### Surface energy and minimum direct gap of films that contain hafnium

For 14 films that contain hafnium, we compute the surface energy and minimum direct gap with PBEsol, using Quantum ESPRESSO, and collect the results in the table below.

| crystal | crystal structure | film | surface energy (J/m²) | minimum direct gap (eV) |
|---|---|---|---|---|
| Li2HfO3(010) | C2/c | 8.9 Å | 2.6 | 3.273 |
| MgHf2O5(001) | Cmcm | 10.4 Å | 1.8 | 3.744 |
| HfSiC2(11-20) | P3m1 | 6.6 Å | 1.7 | 1.144 |
| HfSiO4(110) | I4_1/amd | 11.6 Å | 1.4 | 4.604 |
| SrHfO3(100) | I4/mcm | 11.4 Å | 1.3 | 4.007 |
| Sr2HfSnO6(100) | I4/m | 11.4 Å | 1.3 | 2.772 |
| Zr4HfO10(101) | I4/m | 8.5 Å | 1.2 | 3.971 |
| BaLa2HfO6(001) | P2_1/c | 13.1 Å | 1.1 | 2.956 |
| BaHfN2(11-20) | R3m | 5.5 Å | 1.0 | 0.206 |
| Hf4P4C(100) | I4/mmm | 9.1 Å | 0.9 | 0.172 |
| HfTiO4(100) | I-4m2 | 9.7 Å | 0.9 | 2.644 |
| HfTa2O6(11-20) | P-3m1 | 7.2 Å | 0.7 | 0.522 |
| HfSnS4(110) | Imma | 10.2 Å | 0.4 | 1.131 |
| BaHfTe3(100) | Pnma | 8.0 Å | 0.4 | 0.937 |

At 4.604 eV, the minimum direct gap of HfSiO4(110) is the largest minimum direct gap in the table. The smallest minimum direct gap belongs to Hf4P4C(100), with 0.172 eV. The minimum direct gap and the surface energy mostly rise together: a larger minimum direct gap usually comes with a higher surface energy. Zr4HfO10(101) does not follow this trend. Its minimum direct gap is larger than that of HfSiC2(11-20) (3.971 eV against 1.144 eV), but its surface energy is lower (1.2 J/m² against 1.7 J/m²). Averaged over the 9 crystals that contain oxygen, the minimum direct gap is 3.166 eV. For the remaining crystals, the mean is 0.718 eV. HfSiC2(11-20) and HfSnS4(110) have nearly the same minimum direct gap (1.144 eV and 1.131 eV), but their surface energies differ clearly (1.7 J/m² and 0.4 J/m²).